## Computed densities of states near the Fermi level for crystals that contain phosphorus

The following table contains the densities of states near the Fermi level of 12 crystals that contain phosphorus. These values were obtained by calculation with PBEsol, run in Quantum ESPRESSO. Unlike the other columns, the mean atomic mass was taken from the formula rather than calculated.

| crystal | mean atomic mass (u) | DOS within 0.2 eV of the Fermi level (states/eV per atom) |
|---|---|---|
| Fe2P (P-62m) | 47.55 | 1.099 |
| GaInAsP3 (P3m1) | 58.73 | 0.140 |
| MnRuP2 (P2_1/m) | 54.49 | 0.568 |
| ScTaSbP (P-6m2) | 94.66 | 0.392 |
| Ga2SbP3 (Imm2) | 59.02 | 0.155 |
| In2PN (P3m1) | 68.66 | 0.129 |
| Ga3SbP2 (P3m1) | 65.48 | 0.034 |
| WP2 (Cmc2_1) | 81.93 | 0.180 |
| Zr2Hf2PC3 (R-3m) | 75.80 | 0.162 |
| BaCd2SbP (P3m1) | 102.98 | 0.038 |
| B4AsPN2 (P1) | 22.14 | 0.139 |
| Ru3W3P2 (Pm) | 114.58 | 0.696 |

The highest density of states near the Fermi level in the table was that of Fe2P (1.099 states/eV per atom), and the lowest was that of Ga3SbP2 (0.034 states/eV per atom). Within this table, the density of states near the Fermi level showed no consistent dependence on the mean atomic mass.